We calculated the mean nearest-neighbour distance, electron affinity, surface energy and band gap of 8 films with (11-20) faces that contain arsenic with PBE, using GPAW, and collected the results in the table below.

| crystal | crystal structure | film | mean nearest-neighbour distance (Å) | electron affinity (eV) | surface energy (J/m²) | band gap (eV) |
|---|---|---|---|---|---|---|
| In3AsP2(11-20) | P3m1 | 8.5 Å | 2.569 | 4.046 | 0.5 | 1.071 |
| AlInAs2(11-20) | R3m | 8.4 Å | 2.514 | 3.919 | 0.5 | 1.247 |
| AlGa2SbAs2(11-20) | P3m1 | 8.4 Å | 2.509 | 3.960 | 0.5 | 0.962 |
| GaAs(11-20) | wurtzite | 10.2 Å | 2.474 | 3.993 | 0.5 | 1.128 |
| GaAlAs2(11-20) | R3m | 12.2 Å | 2.473 | 4.120 | 0.6 | 1.006 |
| GaCuAsBr(11-20) | R3m | 4.1 Å | 2.364 | 3.492 | 0.3 | 1.781 |
| BeGeAs2(11-20) | R3m | 3.9 Å | 2.268 | 4.390 | 0.5 | 0.957 |
| Ga2BAs3(11-20) | P3m1 | 3.9 Å | 2.220 | 3.771 | 0.3 | 1.661 |

The range of electron affinity runs from 3.492 eV for GaCuAsBr(11-20) up to 4.390 eV for BeGeAs2(11-20). Ordering the crystals by rising electron affinity puts them roughly in order of falling band gap. Compare In3AsP2(11-20) and AlGa2SbAs2(11-20). The electron affinity is 4.046 eV for In3AsP2(11-20) and 3.960 eV for AlGa2SbAs2(11-20), so In3AsP2(11-20) has the larger electron affinity. Still, its band gap of 1.071 eV is larger than the 0.962 eV of AlGa2SbAs2(11-20). Crystals that contain gallium (5 of them) average 3.867 eV in electron affinity, against 4.118 eV for the remainder.